Films that contain germanium: work function and surface energy

CP2K calculations with LDA gave the work function and surface energy of the 15 films that contain germanium tabulated below.

```
crystal          crystal structure    film  work function (eV)  surface energy (J/m²)
ZnCo2Ge(110)               Heusler   8.0 Å                5.05                   1.73
Ni3Ge(111)              Cu3Au type   6.1 Å                5.01                   2.11
SiGe2C(11-20)                 P3m1   5.3 Å                4.97                   1.13
Cu2GeSe3(010)                 Imm2   5.8 Å                4.97                   0.50
ZrGeSb(101)                 P4/nmm   6.9 Å                4.84                   1.45
GeSb2Te4(10-11)               R-3m   7.6 Å                4.82                   0.42
Ni2SiGe(010)                P2_1/m  10.1 Å                4.79                   2.09
TiGe2(010)                    Fddd   4.3 Å                4.68                   1.77
GeSb(001)                rock salt   8.6 Å                4.61                   0.49
Ti2SiGe3(100)                   C2   4.3 Å                4.58                   1.55
NiGe(100)                     Pnma   5.2 Å                4.48                   1.97
ZrTiSi2Ge2(110)               F222   6.5 Å                4.46                   2.00
CaGeBP(100)                 P4/nmm   6.0 Å                4.25                   0.91
TiSiGe(001)                   C2/c  10.9 Å                4.00                   2.05
LaNi2Ge2(100)               I4/mmm   6.2 Å                3.87                   1.62
```

In this table, the work function does not follow the surface energy in any clear way. The surface energy is highest for Ni3Ge(111) and lowest for GeSb2Te4(10-11), at 2.11 J/m² and 0.42 J/m².